Calculated net spin moment per atom and density of states near the Fermi level of crystals that contain cadmium

This table holds calculated net spin moment per atom and density of states near the Fermi level for 10 crystals that contain cadmium. The method was r2SCAN, run in the unnamed code. The geometries were not relaxed in these runs. They had been relaxed with PBE before. The mean atomic mass was worked out from the formula. The calculations did not produce it.

```
crystal            net moment per atom (μB)  DOS within 0.2 eV of the Fermi level (states/eV per atom)  mean atomic mass (u)
Eu3CdO4 (Pm-3m)                         2.6                                                      0.809                    79
GdCdHgPt (F-43m)                        1.8                                                      0.539                   166
Mn3CdTe4 (P-3m1)                        1.8                                                      0.378                    98
CrCd2FePt2 (R3m)                        1.3                                                      0.552                   120
CdCu3O4 (P3m1)                          0.4                                                      0.665                    46
Cd3CuO4 (C2/m)                          0.1                                                      0.075                    58
MgCd2CuO4 (P3m1)                        0.1                                                      0.379                    47
CdCu2GeO4 (P-3m1)                       0.1                                                      0.409                    47
CdCu2SnO4 (P-3m1)                       0.1                                                      0.371                    53
HfCdCu2O4 (P-3m1)                       0.0                                                      0.364                    60
```

In net spin moment per atom, Eu3CdO4 leads the table with 2.6 μB. HfCdCu2O4 comes last with 0.0 μB. Crystals with a larger net spin moment per atom mostly have a higher density of states near the Fermi level as well. Check Mn3CdTe4 and CdCu3O4 for yourself. Mn3CdTe4 has the larger net spin moment per atom (1.8 μB, against 0.4 μB for CdCu3O4), yet its density of states near the Fermi level (0.378 states/eV per atom) is lower than that of CdCu3O4 (0.665 states/eV per atom). Of the crystals listed, 6 contain copper. Their net spin moment per atom averages 0.1 μB, against 1.9 μB for the others.